The table below listed the substitution energy and distance to the site's neighbours of 13 point defects in crystals that contain sulfur, all calculated with PET-OMAD-S in UPET.

```
crystal	crystal structure	defect	substitution energy (eV)	mean distance to neighbours (Å)
ZnS	zinc blende	N-doped, cell of 32 atoms	2.53	1.944
TaSeS	–	P-doped, sheet, cell of 36 atoms	1.47	2.454
ScTlS2	P6_3/mmc	Hg-doped, cell of 32 atoms	1.00	3.185
MgZn2CdS4	P3m1	In-doped, cell of 32 atoms	0.62	2.478
Cu2HgSnS4	I-42m	Au-doped, cell of 32 atoms	0.58	2.451
CdZnS2	P3m1	Se-doped, cell of 36 atoms	0.17	2.506
Cd3Se2S	P-3m1	Ga-doped, cell of 24 atoms	0.15	2.700
Zr2HfTaS8	–	Lu-doped, sheet, cell of 24 atoms	0.08	2.635
Ge4Te2SeS	Pm	Cl-doped, cell of 32 atoms	0.06	3.016
TeS3	Im-3m	P-doped, cell of 32 atoms	-0.15	2.453
Cu2HgGeS4	Pmn2_1	Ga-doped, cell of 32 atoms	-0.71	2.281
MgHgS2	R3m	Al-doped, +1.5% biaxial strain in the (0001) plane, cell of 28 atoms	-1.75	2.294
HgS	zinc blende	Al-doped, cell of 32 atoms	-2.14	2.295
```

Comparing the columns for distance to the site's neighbours and substitution energy revealed no clear tendency in either direction. The defect energies were computed for neutral defects, with atoms exchanged with the pure elements.